Here are the ionisation energy, minimum direct gap and surface energy for 19 films with (11-20) faces. All values were calculated with LDA, using VASP.

| crystal | crystal structure | film | ionisation energy (eV) | minimum direct gap (eV) | surface energy (J/m²) |
|---|---|---|---|---|---|
| GaAlN2(11-20) | P3m1 | 4.7 Å | 5.70 | 1.606 | 2.425 |
| MgZnO2(11-20) | R-3m | 7.4 Å | 4.94 | 0.969 | 2.124 |
| InAlN2(11-20) | P3m1 | 6.6 Å | 5.69 | 1.171 | 1.693 |
| ScAlO3(11-20) | R3c | 5.0 Å | 6.86 | 4.006 | 1.663 |
| MgZn3O4(11-20) | P3m1 | 6.4 Å | 6.13 | 1.811 | 1.336 |
| AlB3As2P2(11-20) | R3m | 3.4 Å | 5.76 | 1.470 | 0.986 |
| GaP(11-20) | wurtzite | 7.6 Å | 5.70 | 1.769 | 0.889 |
| GaAlP2(11-20) | P3m1 | 3.8 Å | 6.04 | 2.064 | 0.821 |
| Al3BAs4(11-20) | R3m | 7.7 Å | 5.38 | 1.004 | 0.731 |
| Al2In3AsP4(11-20) | R3m | 4.0 Å | 5.75 | 1.985 | 0.673 |
| NaSnP(11-20) | P6_3mc | 7.7 Å | 3.90 | 1.009 | 0.671 |
| In4As3N(11-20) | R3m | 6.1 Å | 5.10 | 0.550 | 0.570 |
| Ga2InSbAs2(11-20) | P3m1 | 4.2 Å | 5.22 | 1.505 | 0.546 |
| MgSnTeS(11-20) | R3m | 14.2 Å | 4.74 | 1.109 | 0.523 |
| Zn2SeS(11-20) | P3m1 | 3.8 Å | 6.16 | 2.775 | 0.461 |
| CdHgSeS(11-20) | P3m1 | 8.4 Å | 5.89 | 1.210 | 0.339 |
| CdPbTeSe(11-20) | R3m | 4.2 Å | 5.18 | 1.738 | 0.290 |
| CdHgTeS(11-20) | P3m1 | 4.3 Å | 5.73 | 1.795 | 0.230 |
| GaAuTe2(11-20) | P3m1 | 8.8 Å | 5.23 | 0.924 | 0.161 |

As a rule, a larger minimum direct gap goes with a higher ionisation energy in this table, with some exceptions. Compare GaP(11-20) and CdHgSeS(11-20): the minimum direct gap is larger for GaP(11-20) (1.769 eV, against 1.210 eV), but the ionisation energy is lower (5.70 eV, against 5.89 eV).

Of MgSnTeS(11-20) and GaAuTe2(11-20), MgSnTeS(11-20) has the larger minimum direct gap, 1.109 eV to 0.924 eV, and still its ionisation energy (4.74 eV) is lower than that of GaAuTe2(11-20) (5.23 eV). So this pair breaks the tendency too. Al3BAs4(11-20) and NaSnP(11-20) have nearly the same minimum direct gap (1.004 eV and 1.009 eV), but clearly different ionisation energies: 5.38 eV against 3.90 eV.